Computed maximum atomic spin moment and gap between filled and empty levels for a set of point defects in crystals that contain oxygen

In what follows, 11 point defects in crystals that contain oxygen are compared by their maximum atomic spin moment and gap between filled and empty levels, all calculated with PBEsol0 in VASP. The crystal structures had been relaxed with PBEsol before these calculations.

```
crystal,crystal structure,defect,max. spin moment of an atom (μB),gap between filled and empty levels (eV)
ZrGeO4,I4_1/a,"Ga-doped, cell of 24 atoms",0.125,0.000
In2O3,R-3c,"Zn-doped, cell of 30 atoms",0.168,0.000
Mg3ZnO4,R-3m,"Zn vacancy, cell of 31 atoms",0.251,0.000
HfO2,P2_1/c,25% Cu,0.371,1.885
Be3CdO4,Pm,"Ag-doped, cell of 32 atoms",0.373,1.882
Na3ClO,Pm-3m,25% P,0.390,0.000
Sc2O3,P-3m1,"N-doped, cell of 30 atoms",0.509,3.109
MgV2O6,C2/m,16.7% N,0.612,3.178
TiO2,P2_1/c,"Ti vacancy, cell of 23 atoms",0.799,0.000
Zr3HfO8,I-42m,"Nb-doped, cell of 24 atoms",0.843,2.255
TiSi2O6,C2,"V-doped, cell of 36 atoms",0.930,3.625
```

The maximum atomic spin moment ranges from 0.125 μB for Ga-doped ZrGeO4 to 0.930 μB for V-doped TiSi2O6. Crystals with a larger maximum atomic spin moment mostly have a larger gap between filled and empty levels as well. One exception is the Ti vacancy in TiO2: its maximum atomic spin moment is larger than that of HfO2 with 25% Cu (0.799 μB against 0.371 μB), yet its gap between filled and empty levels, 0.000 eV, is smaller than that of HfO2 with 25% Cu, 1.885 eV. Nb-doped Zr3HfO8 and MgV2O6 with 16.7% N likewise run against the tendency, since Nb-doped Zr3HfO8 combines a larger maximum atomic spin moment (0.843 μB versus 0.612 μB for MgV2O6 with 16.7% N) with a gap between filled and empty levels of 2.255 eV, which is smaller than the 3.178 eV found for MgV2O6 with 16.7% N.